**Computed density, effective electron mass and band gap for crystals that contain lead**

This table gives calculated values, not measured ones: the density, effective electron mass and band gap of 16 crystals that contain lead, obtained with r2SCAN in VASP 6.6.1.

| crystal | density (g/cm³) | electron mass (mₑ) | band gap (eV) |
|---|---|---|---|
| CuPb2TeO6 (I4/m) | 9.001 | 1.6 | 1.02 |
| ScTaPb2O6 (Pmm2) | 8.850 | 0.3 | 2.95 |
| Ba4Hf5PbO15 (P4/mmm) | 8.748 | 1.0 | 3.98 |
| HfPbBi2O6 (Pmm2) | 8.655 | 0.6 | 1.24 |
| Pb4TeSe2S (P4/mmm) | 7.872 | 0.2 | 0.39 |
| MgPb2TeSe2 (P-3m1) | 7.128 | 0.2 | 0.74 |
| Sr2SnPbO6 (I4/m) | 7.050 | 0.3 | 1.33 |
| ZnHg2PbTe4 (R3m) | 6.768 | 0.1 | 0.49 |
| GePbTe2 (Pm) | 6.764 | 0.2 | 0.79 |
| AgPbI3 (Cmcm) | 6.264 | 0.4 | 1.93 |
| Zr2HfPb3S9 (Cmmm) | 5.580 | 0.3 | 0.99 |
| ZnSnPbSe3 (P3m1) | 5.365 | 0.6 | 0.77 |
| SrHf2Si6PbO18 (P312) | 4.827 | 1.6 | 4.57 |
| Si7PbC8 (F-43m) | 4.640 | 0.4 | 1.83 |
| Cs2Pb2BrCl5 (I4/mmm) | 4.173 | 0.3 | 2.30 |
| Al2PbB2O7 (R32) | 3.858 | 1.7 | 4.98 |

Of all entries, Al2PbB2O7 reaches the largest band gap (4.98 eV), while Pb4TeSe2S shows the smallest (0.39 eV). Where the effective electron mass is larger, the band gap is mostly larger too. CuPb2TeO6 departs from this tendency: its effective electron mass is larger than that of ScTaPb2O6 (1.6 mₑ against 0.3 mₑ), yet its band gap is smaller (1.02 eV against 2.95 eV). The 5 crystals that contain tellurium have a mean band gap of 0.69 eV, the others a mean of 2.44 eV.